## The elastic constant C44, volume per atom, shear modulus and Debye temperature of crystals that contain lead

The following table gives calculated elastic constant C44, volume per atom, shear modulus and Debye temperature for 6 crystals that contain lead. The calculations used PBE as implemented in VASP.

```
crystal	C44 (GPa)	volume per atom (Å³)	shear modulus (GPa)	elastic Debye temperature (K)
K2Pb2SbP (P3m1)	10.8	36.12	11	148.7
SnPb4Se5 (I4/mmm)	17.3	29.64	28	205.0
Pb3SeS2 (I4/mmm)	17.7	28.11	28	211.3
Si7Pb (I-42m)	61.5	22.43	51	430.3
Ba2ZrPbO6 (Fm-3m)	70.1	15.75	74	427.3
PbZrO3 (cubic perovskite)	64.3	14.68	78	427.5
```

Crystals with a larger volume per atom generally have a lower shear modulus. Of all entries, the largest volume per atom belongs to K2Pb2SbP (36.12 Å³) and the smallest volume per atom to PbZrO3 (14.68 Å³).